## Calculation of density and volume per atom for crystals of two elements

The density and volume per atom of 8 crystals of two elements have been calculated with PBEsol, using VASP. The results are collected in the following table. The mean atomic mass is included for reference and follows from the formula rather than from the calculations.

```
crystal             density (g/cm³)  volume per atom (Å³)  mean atomic mass (u)
CoCu (R-3m)                     9.4                  10.9                 61.24
Fe3Cu (Cmmm)                    8.7                  11.1                 57.77
Al5Mo (R-3c)                    4.2                  15.2                 38.48
TaP (NiAs type)                11.4                  15.4                105.96
WMo (I4_1/amd)                 14.9                  15.5                139.90
Ge9C (Cm)                       5.5                  20.2                 66.57
CuBr (zinc blende)              5.5                  21.8                 71.72
AlAs (zinc blende)              3.7                  22.9                 50.95
```

Crystals with a higher density tend to have a higher mean atomic mass as well. Against the trend, a higher density is found for CoCu than for CuBr (9.4 g/cm³ and 5.5 g/cm³), whereas the mean atomic mass of CoCu is lower: 61.24 u, compared with 71.72 u. Although the atoms of CuBr are heavier on average, its density is lower than that of CoCu. The reason is that more room is taken up per atom in CuBr, 21.8 Å³ compared with 10.9 Å³, and density is given by the mean atomic mass over the volume per atom. Of all entries, WMo has the highest density, at 14.9 g/cm³, while AlAs has the lowest, at 3.7 g/cm³.